# Computed band gap and net spin moment per atom of crystals that contain lithium

The following table holds the band gap and net spin moment per atom of 13 crystals that contain lithium. All values come from calculations with r2SCAN in VASP.

```
crystal            band gap (eV)  net moment per atom (μB)
LiFeO2 (I4_1/amd)          0.000                       1.2
Li2CrSe2 (P-4m2)           0.000                       0.8
LiNiO2 (R-3m)              0.000                       0.2
Li4CrFe3O8 (P2/m)          0.364                       1.1
Li3Fe3PdO8 (R-3m)          0.700                       1.0
LiCoF4 (P2_1/c)            1.019                       0.7
LiCr3O8 (Pnnm)             1.266                       0.2
LiGaNiCl6 (P-31c)          1.772                       0.2
Li2MnSnS4 (Pc)             1.851                       0.6
Li6VBr8 (Fm-3m)            2.393                       0.2
LiCrO2 (C2/m)              2.642                       0.0
Li6MnCl8 (Fm-3m)           3.462                       0.3
LiMnF3 (R-3)               3.801                       0.0
```

The 3 crystals that contain iron have a mean net spin moment per atom of 1.1 μB, and the others have one of 0.3 μB. Crystals with a larger net spin moment per atom mostly have a smaller band gap. LiCoF4 departs from this tendency. Its net spin moment per atom is larger than that of LiNiO2 (0.7 μB against 0.2 μB), but its band gap is larger (1.019 eV against 0.000 eV).

The protocol does not test whether every crystal here can be made. Some are known only from calculations.